## Calculated density of states near the Fermi level, Fermi velocity and mean nearest-neighbour distance of crystals of two elements

The following table gathers 10 crystals of two elements, together with their density of states near the Fermi level, Fermi velocity and mean nearest-neighbour distance as calculated at the PW91 level in SIESTA 5.4.2. The mean atomic mass in the table is not a result of the calculations, since it follows directly from the chemical formula.

| crystal | mean atomic mass (u) | DOS within 0.2 eV of the Fermi level (states/eV per atom) | mean Fermi velocity (×10⁵ m/s) | mean nearest-neighbour distance (Å) |
|---|---|---|---|---|
| ScAu2 (I4/mmm) | 146.3 | 0.36 | 5.753 | 2.88 |
| AlAg (NiAs type) | 67.4 | 0.34 | 8.660 | 2.82 |
| CuIr (P4/mmm) | 127.9 | 1.56 | 3.408 | 2.67 |
| AlAs (rock salt) | 51.0 | 0.42 | 7.194 | 2.66 |
| SiGe (NiAs type) | 50.4 | 0.37 | 11.349 | 2.66 |
| NiPt (CsCl type) | 126.9 | 1.72 | 3.162 | 2.59 |
| LaH2 (fluorite) | 47.0 | 0.32 | 5.131 | 2.45 |
| PdSi (zinc blende) | 67.3 | 0.45 | 9.562 | 2.37 |
| NiSi (Pmmn) | 43.4 | 0.29 | 5.726 | 2.36 |
| TiH2 (fluorite) | 16.6 | 0.58 | 1.907 | 1.91 |

Of all the crystals here, ScAu2 has the largest mean nearest-neighbour distance (2.88 Å), while TiH2 has the smallest (1.91 Å). On the whole, the mean nearest-neighbour distance rises along with the mean atomic mass: where the mean atomic mass is higher, the mean nearest-neighbour distance is usually larger too. Not every pair follows the trend. Compare PdSi and SiGe: the mean atomic mass is 67.3 u for PdSi and 50.4 u for SiGe, while the mean nearest-neighbour distance is 2.37 Å and 2.66 Å, so here the mean nearest-neighbour distance is smaller for the crystal whose mean atomic mass is higher.